The following table reports the longitudinal speed of sound, elastic constant C13 and transverse speed of sound of 8 crystals that contain germanium. All values were computed at the SevenNet-l3i5 level with SevenNet 0.13.0.

```
crystal,structure,longitudinal speed of sound (km/s),C13 (GPa),transverse speed of sound (km/s)
Si3GeSn2C4,R3m,6.798,92,3.664
MgGeO2,R-3m,7.509,168,3.512
TiCo6SiGe5,P6mm,5.831,117,2.967
Si3Ge7,R3m,5.179,46,2.796
Ru4SiGe3,R3,4.712,90,2.275
NiRuGe2,P4/mmm,4.520,144,1.502
LaIrGe,I4_1md,3.663,93,1.404
MnPtGe,P6_3/mmc,3.286,79,1.080
```

The transverse speed of sound is highest for Si3GeSn2C4 (3.664 km/s) and lowest for MnPtGe (1.080 km/s). Crystals with a higher longitudinal speed of sound tend to have a higher transverse speed of sound as well. An exception is MgGeO2: its longitudinal speed of sound (7.509 km/s) is higher than that of Si3GeSn2C4 (6.798 km/s), yet its transverse speed of sound (3.512 km/s) is lower than that of Si3GeSn2C4 (3.664 km/s). Separating the 4 crystals that contain silicon from the others gives mean values of the transverse speed of sound of 2.925 km/s and 1.875 km/s, respectively.